For 20 crystals that contain yttrium I have computed the minimum optical phonon frequency and volume per atom with PET-OMat-S+D3(BJ), using UPET. The results are collected in the table below.

| crystal | structure | min. optical phonon at Γ (cm⁻¹) | volume per atom (Å³) |
|---|---|---|---|
| YAl2InN4 | P4/mmm | −235.6 | 11.361 |
| YScAlN3 | Imm2 | −216.4 | 11.452 |
| YScGa2N4 | P4mm | −233.4 | 11.469 |
| YSc2AlN4 | I-4m2 | −194.7 | 11.524 |
| YAlN2 | I4_1/amd | −282.9 | 11.693 |
| YScGaN3 | Imm2 | −161.2 | 11.873 |
| YGaN2 | I4_1/amd | −237.5 | 12.336 |
| Y3Sc4N7 | C2/m | 131.6 | 12.587 |
| YScInN3 | P3m1 | 106.5 | 12.739 |
| Y2GaInN4 | R3m | −52.1 | 12.752 |
| Y2Sc2InN5 | R3m | 86.5 | 12.754 |
| YIn5N6 | P-3m1 | 60.4 | 13.024 |
| Y3Sc2InN6 | P2/m | 100.0 | 13.080 |
| Y6ScGaN8 | C2/m | −52.7 | 13.421 |
| Y2VAlO7 | Cm | 117.2 | 14.160 |
| Y2O3 | R3m | 100.6 | 15.115 |
| YScN2 | R3m | 115.0 | 16.120 |
| Y2SO2 | P-3m1 | 138.1 | 16.186 |
| RbYTeO | Pmm2 | 56.0 | 32.959 |
| YInTe2Cl2 | Pc | 36.3 | 33.179 |

Looking down the table, I see that the crystals with a larger volume per atom mostly show a higher minimum optical phonon frequency too. I note an exception in YInTe2Cl2 and Y3Sc4N7. Although YInTe2Cl2 has a larger volume per atom (33.179 Å³) than Y3Sc4N7 (12.587 Å³), its minimum optical phonon frequency of 36.3 cm⁻¹ is lower than the 131.6 cm⁻¹ found for Y3Sc4N7. I find another exception in Y6ScGaN8 and YScInN3. With a volume per atom of 13.421 Å³, Y6ScGaN8 exceeds YScInN3 (12.739 Å³), but the minimum optical phonon frequency of Y6ScGaN8, −52.7 cm⁻¹, is lower than the 106.5 cm⁻¹ found for YScInN3. The highest minimum optical phonon frequency in the table belongs to Y2SO2 and the lowest to YAlN2.

Readers of the table should take each negative phonon frequency as an imaginary frequency. A structure with one of these is not stable in the form shown.